Distance to the site's neighbours and change in volume per atom of point defects in crystals that contain silver

The table below lists the distance to the site's neighbours and change in volume per atom of 7 point defects in crystals that contain silver, calculated with r2SCAN in the unnamed code.

| crystal | crystal structure | defect | mean distance to neighbours (Å) | change in volume (%) |
|---|---|---|---|---|
| AlAgS2 | P3m1 | 12.5% Se | 2.4906 | 2.2 |
| Y2AgAuO4 | P-6m2 | Sn-doped, cell of 32 atoms | 2.1653 | -0.9 |
| CsAgC2 | P4_2/mmc | As-doped, cell of 32 atoms | 1.7341 | 0.1 |
| Ag | fcc | 3.7% Pd | 2.8834 | -0.4 |
| In7Ag4Bi | Amm2 | 3.57% Cd | 3.3920 | -0.3 |
| AgPd2Sn | P4/mmm | Pt-doped, cell of 32 atoms | 2.8397 | 0.1 |
| CuAgSn | I4/mmm | 25% Au | 2.8759 | 3.7 |

The distance to the site's neighbours ranges from 1.7341 Å for As-doped CsAgC2 up to 3.3920 Å for In7Ag4Bi with 3.57% Cd. The distance to the site's neighbours does not appear to follow the change in volume per atom in any clear way across this table.